Calculations with PBE+D3(BJ) in GPAW were carried out for 11 crystals of three elements. The resulting volume per atom and bulk modulus are summarized in the table.

| crystal | structure | volume per atom (Å³) | bulk modulus (GPa) |
|---|---|---|---|
| Cd2AsI | P3m1 | 33.0 | 27.5 |
| CaCdCl4 | C2/m | 26.0 | 20.5 |
| ZrHfSe4 | P-3m1 | 24.3 | 37.3 |
| Zr2Se3S | P3m1 | 23.6 | 38.4 |
| Zn2PBr | P3m1 | 23.4 | 37.4 |
| Ga3SbP2 | P3m1 | 23.2 | 69.6 |
| Ga4As3P | P-43m | 22.5 | 73.3 |
| ReSnS4 | P-6m2 | 19.6 | 53.2 |
| MoPBr | P6_3mc | 18.3 | 65.3 |
| MgSnO2 | I4mm | 17.0 | 66.8 |
| Si4GeC7 | P-6 | 13.0 | 104.1 |

An inverse relation between volume per atom and bulk modulus is seen: the crystals with a larger volume per atom mostly show a lower bulk modulus. Counter to the trend, Ga3SbP2 shows a bulk modulus of 69.6 GPa, which is higher than the 53.2 GPa found for ReSnS4, even though Ga3SbP2 has the larger volume per atom (23.2 Å³ against 19.6 Å³). Values of the bulk modulus range from 20.5 GPa for CaCdCl4 to 104.1 GPa for Si4GeC7.